Computed density of states near the Fermi level, mean nearest-neighbour distance and density for a set of crystals that contain tungsten

For 17 crystals that contain tungsten, the density of states near the Fermi level, mean nearest-neighbour distance and density were calculated with LDA, using SIESTA. The table collects the results. No calculation enters the mean atomic mass, which is fixed by the formula of each crystal.

```
crystal	DOS within 0.2 eV of the Fermi level (states/eV per atom)	mean nearest-neighbour distance (Å)	mean atomic mass (u)	density (g/cm³)
PtW2 (fluorite)	1.09	2.592	187.59	17.428
TaWC2 (C2/m)	0.34	2.145	97.20	15.408
HfTa2W2C5 (C2/m)	0.32	2.166	96.81	15.037
TaNb2W2 (I4/mmm)	0.74	2.751	146.89	14.896
Ti2CuW3 (C2)	1.02	2.595	118.47	13.218
Nb2W (P-3m1)	0.84	2.773	123.22	12.408
WMoC2 (P-3m1)	0.33	2.184	75.95	12.366
ZrTiWC (P-6m2)	0.80	2.332	83.74	9.745
Al5RuW2 (P4/mmm)	0.55	2.666	75.46	8.675
WSiC2 (P3m1)	0.33	1.929	58.99	8.620
NbWO4 (Cmmm)	0.46	1.980	56.79	8.483
HfTi2WSi4 (Pm)	0.54	2.470	71.30	8.111
NbWSi4 (C2/m)	0.26	2.619	64.85	7.866
Sr2NbWO6 (P4/m)	0.23	2.119	54.80	7.338
WMoP2Cl2 (P-6m2)	0.73	2.475	68.77	6.934
ZrWTeS3 (P3m1)	0.62	2.532	83.14	6.933
Zr2TiWSi4 (Pmm2)	0.44	2.570	65.81	6.863
```

Of all entries, PtW2 shows the highest density of states near the Fermi level and Sr2NbWO6 the lowest density of states near the Fermi level. In general, the mean atomic mass is higher where the density of states near the Fermi level is higher, though not in every case. The tendency does not hold for WMoP2Cl2 and TaWC2. The density of states near the Fermi level of WMoP2Cl2 is higher (0.73 states/eV per atom against 0.34 states/eV per atom), but its mean atomic mass is lower (68.77 u against 97.20 u).